Table 1 gives calculated values of density of states near the Fermi level, density and mean nearest-neighbour distance for 17 crystals that contain zirconium. The calculations used LDA and were run in CP2K. Mean atomic masses are fixed by the composition. They do not depend on the calculations.

| crystal | DOS within 0.2 eV of the Fermi level (states/eV per atom) | mean atomic mass (u) | density (g/cm³) | mean nearest-neighbour distance (Å) |
|---|---|---|---|---|
| ZrC (rock salt) | 0.2 | 51.6 | 6.889 | 2.317 |
| Zr3C2 (P6_3/mmc) | 0.2 | 59.5 | 6.558 | 2.241 |
| ZrSi (Cmcm) | 0.3 | 59.7 | 5.869 | 2.561 |
| ZrTiSi2 (Pmn2_1) | 0.3 | 48.8 | 5.213 | 2.504 |
| ZrMoTe8 (P422) | 0.3 | 120.8 | 6.963 | 2.842 |
| ZrAlCu2 (Heusler) | 0.3 | 61.3 | 7.120 | 2.649 |
| Zr5As3C2 (R-3m) | 0.3 | 70.5 | 7.161 | 2.485 |
| ZrPb (Pnma) | 0.3 | 149.2 | 10.785 | 2.887 |
| ZrMoTe4 (P-6m2) | 0.3 | 116.3 | 7.232 | 2.792 |
| ZrZn3 (I4/mmm) | 0.3 | 71.8 | 7.744 | 2.705 |
| Zr4AlInN2 (P-6m2) | 0.4 | 66.8 | 6.856 | 2.427 |
| ZrAlMoN3 (I4mm) | 0.4 | 42.7 | 7.157 | 2.045 |
| ZrH2 (fluorite) | 0.4 | 31.1 | 5.873 | 2.046 |
| ZrP2 (P6/mmm) | 0.6 | 51.1 | 5.433 | 2.504 |
| ZrS (rock salt) | 0.6 | 61.6 | 6.098 | 2.560 |
| Zr2Ga (I4/mcm) | 0.9 | 84.1 | 7.287 | 2.775 |
| Zr2Ni (I4/mcm) | 1.0 | 80.4 | 7.820 | 2.642 |

Of the crystals listed, ZrPb has the largest mean nearest-neighbour distance, at 2.887 Å. The smallest mean nearest-neighbour distance belongs to ZrAlMoN3, at 2.045 Å. The data show a tendency for the mean atomic mass and the mean nearest-neighbour distance to move together. A crystal with a higher mean atomic mass mostly has a larger mean nearest-neighbour distance. Zr5As3C2 runs against this tendency when compared with ZrSi. Its mean atomic mass is higher, with 70.5 u as opposed to 59.7 u. Its mean nearest-neighbour distance, however, is smaller, with 2.485 Å as opposed to 2.561 Å.